### Calculated electron affinity and band gap for films with (010) faces

The table lists the electron affinity and band gap of 11 films with (010) faces, calculated with HSEsol in VASP. All calculations use structures previously relaxed with PBEsol.

| crystal | crystal structure | film | electron affinity (eV) | band gap (eV) |
|---|---|---|---|---|
| Ga3AlN4(010) | Cm | 6.3 Å | 3.4 | 3.31 |
| Ge2SnSe3(010) | Cm | 8.0 Å | 3.9 | 1.27 |
| PbTe(010) | – | 8 Å, Te at the surface | 4.1 | 0.93 |
| HfO2(010) | P2_12_12 | 7.7 Å | 1.6 | 3.18 |
| GaIn2As3(010) | Cc | 19.0 Å | 4.2 | 1.10 |
| TiSiN2O(010) | Cc | 8.7 Å | 3.0 | 3.01 |
| Sc5Al5In10Sb4N16(010) | – | 8 Å, Sb at the surface | 4.3 | 1.62 |
| GaIn3N4(010) | Cm | 3.4 Å | 3.9 | 2.17 |
| Sb2TeSeS(010) | P2_1/m | 4.1 Å | 3.5 | 2.34 |
| TiSiO4(010) | Cmmm | 9.5 Å | 6.5 | 1.94 |
| Sc2GeTe2Se2(010) | Imm2 | 8.5 Å | 3.9 | 1.27 |

Ga3AlN4(010) has the largest band gap, 3.31 eV, while PbTe(010) has the smallest, 0.93 eV. Crystals with a larger electron affinity mostly have a smaller band gap. The tendency fails for TiSiO4(010) and PbTe(010). Although TiSiO4(010) has the larger electron affinity, 6.5 eV against 4.1 eV, its band gap of 1.94 eV is larger than the 0.93 eV of PbTe(010).